# The density and volume per atom of crystals of space group I4/mmm that contain silicon

The table covers 14 crystals of space group I4/mmm that contain silicon. Its columns give the density and volume per atom. Every value comes from a calculation with SevenNet-l3i5 in SevenNet 0.13.0.

| crystal | density (g/cm³) | volume per atom (Å³) |
|---|---|---|
| ThPd2Si2 | 9.2 | 18.1 |
| ThTc2Si2 | 9.0 | 17.9 |
| SiGe2SnPb8 | 8.5 | 31.6 |
| CoPt2Si6 | 7.7 | 14.8 |
| LaRu2Si2 | 7.4 | 17.9 |
| Cd2SiO4 | 6.9 | 10.8 |
| ZrMo2Si2 | 6.8 | 16.7 |
| ZrNi2Si2 | 6.4 | 13.8 |
| LaMn2Si2 | 5.9 | 17.1 |
| NbSi2 | 5.7 | 14.6 |
| CrSi2 | 5.0 | 11.9 |
| Co4NiSi10 | 4.9 | 12.9 |
| Co2NiSi6 | 4.9 | 12.9 |
| VSi2 | 4.6 | 12.8 |

Crystals with a higher density mostly have a larger volume per atom as well. Check Cd2SiO4 and NbSi2 for yourself. Cd2SiO4 has the higher density (6.9 g/cm³, against 5.7 g/cm³ for NbSi2), yet its volume per atom (10.8 Å³) is smaller than that of NbSi2 (14.6 Å³). To get the density, divide the mean atomic mass by the volume per atom. Use u for the mass and Å³ for the volume. Then multiply by 1.6605 for g/cm³.